Summary of band gap, mean nearest-neighbour distance, effective hole mass and effective electron mass for crystals that contain aluminium

Calculated values of band gap, mean nearest-neighbour distance, effective hole mass and effective electron mass are given below for 11 crystals that contain aluminium. All were obtained with rev-vdW-DF2 in CP2K.

\begin{tabular}{lrrrrr}
\hline
crystal & structure & band gap (eV) & mean nearest-neighbour distance (Å) & hole mass (mₑ) & electron mass (mₑ) \\
\hline
Al3In2Sb5 & Imm2 & 0.340 & 2.723 & 0.29 & 0.03 \\
AlGaIn2Te4 & P3m1 & 0.391 & 2.732 & 0.16 & 0.27 \\
Al2In2SbP3 & Amm2 & 0.424 & 2.488 & 0.16 & 0.09 \\
Al2Ga2SbAs3 & P-4m2 & 0.495 & 2.521 & 0.10 & 0.04 \\
AlInTe2 & P-6m2 & 0.589 & 2.744 & 0.22 & 0.31 \\
AlIn4P5 & R3m & 0.670 & 2.514 & 0.14 & 0.06 \\
SrAlGeH & P3m1 & 0.717 & 2.136 & 1.17 & 0.22 \\
AlB2PN2 & I-4m2 & 1.228 & 1.780 & 0.41 & 0.36 \\
YAl2Ga2InN6 & P1 & 1.759 & 1.962 & 1.32 & 0.22 \\
SrAlGaS4 & P4/nbm & 2.386 & 2.401 & 0.89 & 0.37 \\
YAlGaN3 & P2\_1 & 2.428 & 1.968 & 1.37 & 0.67 \\
\hline
\end{tabular}

The band gap and the mean nearest-neighbour distance tend to move in opposite directions, a larger band gap usually being accompanied by a smaller mean nearest-neighbour distance. The tendency does not hold for AlInTe2 compared with Al3In2Sb5. With band gap values of 0.589 eV and 0.340 eV, their mean nearest-neighbour distances are 2.744 Å and 2.723 Å, so the mean nearest-neighbour distance of AlInTe2 is larger. Values of the mean nearest-neighbour distance range from 1.780 Å for AlB2PN2 to 2.744 Å for AlInTe2.